## Computed elastic constant C33, elastic constant C11, elastic constant C12 and volume per atom of crystals of space group P-6m2

The following data cover 12 crystals of space group P-6m2. For each, the table gives the elastic constant C33, elastic constant C11, elastic constant C12 and volume per atom, calculated with PET-OMAD-S in UPET 0.3.1.

| crystal | C33 (GPa) | C11 (GPa) | C12 (GPa) | volume per atom (Å³) |
|---|---|---|---|---|
| Zr4AlCdC2 | 169.8 | 206.6 | 67 | 17.4 |
| Hf3MoN4 | 446.2 | 447.8 | 176 | 10.9 |
| Zr2HfTiN4 | 490.4 | 447.1 | 154 | 11.0 |
| GaIr2Pb | 261.4 | 156.2 | 138 | 18.5 |
| Zr4AlCd | 172.7 | 154.2 | 92 | 20.7 |
| Al4As2S3 | 141.7 | 149.8 | 73 | 19.5 |
| W3MoN4 | 575.6 | 527.7 | 220 | 10.0 |
| Mo2SiC | 454.7 | 387.8 | 187 | 12.2 |
| CuSn4As3 | 93.0 | 60.3 | 105 | 22.8 |
| TiWN2 | 644.9 | 577.7 | 153 | 9.7 |
| TaNb4CN4 | 671.5 | 508.3 | 168 | 10.8 |
| Zr2Ti3Nb | 162.6 | 168.7 | 93 | 18.4 |

The largest volume per atom in the table belongs to CuSn4As3 (22.8 Å³). The smallest volume per atom belongs to TiWN2 (9.7 Å³). Broadly, the volume per atom moves against the elastic constant C11: a higher elastic constant C11 mostly goes with a smaller volume per atom. Compare Zr4AlCd with Al4As2S3: the elastic constant C11 of Zr4AlCd is higher (154.2 GPa against 149.8 GPa), while its volume per atom is larger (20.7 Å³ against 19.5 Å³). This runs against the tendency. Of the crystals listed, 5 contain nitrogen. Their mean volume per atom is 10.5 Å³, while that of the others is 18.5 Å³. These results do not tell us whether every crystal here can be made. A few of them exist only on paper.